## Mean nearest-neighbour distances in a set of crystals that contain magnesium

The table below gives the mean nearest-neighbour distances of 8 crystals that contain magnesium, calculated with r2SCAN in VASP. The mean atomic mass listed here requires no calculation beyond averaging the atomic masses in the formula.

| crystal | mean atomic mass (u) | mean nearest-neighbour distance (Å) |
|---|---|---|
| Cs2MgPbBr6 (P4/mmm) | 97.67 | 2.98 |
| Mg2TlCd (F-43m) | 91.35 | 3.12 |
| MgCd3 (Cu3Au type) | 90.38 | 3.10 |
| Mg5CdTe6 (Cm) | 83.29 | 2.80 |
| SrMgSe2 (P4/mmm) | 67.47 | 2.97 |
| KLaMgWO6 (F-43m) | 48.21 | 2.10 |
| MgZnGe2O4 (Pm) | 37.37 | 1.89 |
| LiMgN (half-Heusler) | 15.08 | 2.15 |

There is a general tendency for the mean nearest-neighbour distance to be larger where the mean atomic mass is higher, although the pattern is not strict. One departure from the trend involves Cs2MgPbBr6 and Mg2TlCd. The mean atomic mass is 97.67 u for Cs2MgPbBr6 and 91.35 u for Mg2TlCd, whereas the mean nearest-neighbour distance is 2.98 Å and 3.12 Å respectively, so the mean nearest-neighbour distance of Cs2MgPbBr6 is smaller despite its higher mean atomic mass. The largest mean nearest-neighbour distance in the table belongs to Mg2TlCd (3.12 Å). The smallest mean nearest-neighbour distance belongs to MgZnGe2O4 (1.89 Å).